The table below lists the density of states near the Fermi level and mean nearest-neighbour distance of 10 films with (10-10) faces, all calculated with r2SCAN in VASP 6.6.1.

| crystal | crystal structure | film | DOS within 0.2 eV of the Fermi level (states/eV per atom) | mean nearest-neighbour distance (Å) |
|---|---|---|---|---|
| IrRu(10-10) | P-3m1 | 7.0 Å | 1.152 | 2.602 |
| ZrAlNi(10-10) | P-62m | 5.9 Å | 0.777 | 2.521 |
| AlInAs2(10-10) | P-3m1 | 10.0 Å | 0.429 | 2.638 |
| HfTiN2(10-10) | P-3m1 | 3.6 Å | 0.507 | 2.024 |
| AlP(10-10) | NiAs type | 15.5 Å | 0.173 | 2.485 |
| Pb(10-10) | hcp | 14.9 Å | 0.455 | 3.359 |
| NiRuSi(10-10) | P-62m | 17.3 Å | 0.967 | 2.398 |
| LaInPt(10-10) | P-62m | 13.2 Å | 0.743 | 2.900 |
| Mg2Cu3Si(10-10) | P6_3/mmc | 8.6 Å | 0.300 | 2.520 |
| Hf2TiC3(10-10) | P-3m1 | 8.3 Å | 0.485 | 2.125 |

IrRu(10-10) has the highest density of states near the Fermi level in the table at 1.152 states/eV per atom, and AlP(10-10) the lowest at 0.173 states/eV per atom. I don't see any clear relation between density of states near the Fermi level and mean nearest-neighbour distance in this table.